**Table: band gaps of crystals that contain selenium**

Runs in GPAW 26.7.0 with PBEsol+D3 gave the band gaps of the 10 crystals that contain selenium listed in the table. The crystal structures had been relaxed with PBE+D3(BJ) before these calculations. The mean atomic mass was added from the formula and did not come from the calculations.

```
crystal	structure	band gap (eV)	mean atomic mass (u)
Al8Se5S3	P3m1	1.112	44
Ga8Se5S3	P3m1	0.791	66
Ga4Te2SeS	P3m1	0.415	81
Sn2TeSeS2	P3m1	0.000	85
In2SeS	Cm	0.429	85
In8Se5S3	P3m1	0.270	88
Ga2In2TeSe3	P3m1	0.000	92
GaAgTeSe	P3m1	0.000	96
HgSnSe3	P3m1	0.000	111
Ga2Tl2TeSe3	P3m1	0.000	114
```

A higher mean atomic mass tended to go with a smaller band gap in this table. One case ran the other way: In8Se5S3, with the higher mean atomic mass (88 u against 85 u for Sn2TeSeS2), had a band gap of 0.270 eV, larger than the 0.000 eV of Sn2TeSeS2. The 6 crystals that contain sulfur had a mean band gap of 0.503 eV. The others had a mean of 0.000 eV. The band gap decreased steadily down the group: Al8Se5S3 1.112 eV, Ga8Se5S3 0.791 eV, In8Se5S3 0.270 eV.